In this section I turn to 10 point defects in crystals that contain aluminium. Their maximum gap near the Fermi level, change in volume per atom and distance to the site's neighbours, as listed below, come from calculations with r2SCAN+D3(BJ)-ATM that I carried out in the unnamed code.

```
crystal      crystal structure                      defect  max. gap near the Fermi level (eV)  change in volume (%)  mean distance to neighbours (Å)
AlAs               zinc blende  Re-doped, cell of 54 atoms                                0.64                   0.0                            2.411
Al2InAsP2                 P3m1  Te-doped, cell of 54 atoms                                1.68                   0.7                            2.732
YAlO3                     Pnma  Ga-doped, cell of 40 atoms                                6.32                   1.1                            1.961
Al3Tl3TeSe5                 Cm  Ge-doped, cell of 36 atoms                                0.61                   0.2                            2.694
AlCuSe2                  I-42d  Zn-doped, cell of 40 atoms                                1.43                   1.2                            2.471
Mg2AlAgS4                I-42m  Zn-doped, cell of 40 atoms                                2.96                  −0.8                            2.346
Al5In2As4P3                R3m  Si-doped, cell of 42 atoms                                1.48                   0.6                            2.458
AlCdBiTe                   R3m  Br-doped, cell of 28 atoms                                0.37                   1.1                            2.909
Al2GaAs2P                   Cm                    16.7% Te                                1.73                   1.8                            2.665
LaAlO3                    R-3c   W-doped, cell of 40 atoms                                2.97                   3.1                            2.048
```

The maximum gap near the Fermi level ranges from 0.37 eV for Br-doped AlCdBiTe to 6.32 eV for Ga-doped YAlO3. I find that maximum gap near the Fermi level and distance to the site's neighbours tend to move in opposite directions: where the maximum gap near the Fermi level is larger, the distance to the site's neighbours is usually smaller. Consider Te-doped Al2InAsP2 and Re-doped AlAs. The maximum gap near the Fermi level is 1.68 eV for Te-doped Al2InAsP2 and 0.64 eV for Re-doped AlAs, so Te-doped Al2InAsP2 has the larger maximum gap near the Fermi level. Its distance to the site's neighbours, however, is larger: 2.732 Å, as against 2.411 Å.